Table of elastic constant C12, elastic constant C11 and formation energy for crystals of space group P3_221

I calculated the elastic constant C12, elastic constant C11 and formation energy of 6 crystals of space group P3_221 with SevenNet-l3i5 in SevenNet, and the table below lists the results.

```
crystal  C12 (GPa)  C11 (GPa)  formation energy (eV/atom)
GaNO4         49.9     102.56                     -0.5263
AlNO4         47.9     102.11                     -1.0024
SnO2          10.9      22.04                     -1.3208
GeO2          21.3      59.67                     -1.6145
AlAsO4        14.5      51.53                     -1.9761
SiO2          -1.4      80.14                     -2.7921
```

Of all entries, GaNO4 comes out with the highest formation energy (-0.5263 eV/atom), while SiO2 has the lowest (-2.7921 eV/atom). On the whole, the elastic constant C12 is higher where the formation energy is higher. SnO2 does not fit this: its formation energy is higher than that of GeO2 (-1.3208 eV/atom against -1.6145 eV/atom), yet its elastic constant C12 is lower (10.9 GPa against 21.3 GPa). The formation energy grows steadily along SiO2 -2.7921 eV/atom, GeO2 -1.6145 eV/atom, SnO2 -1.3208 eV/atom.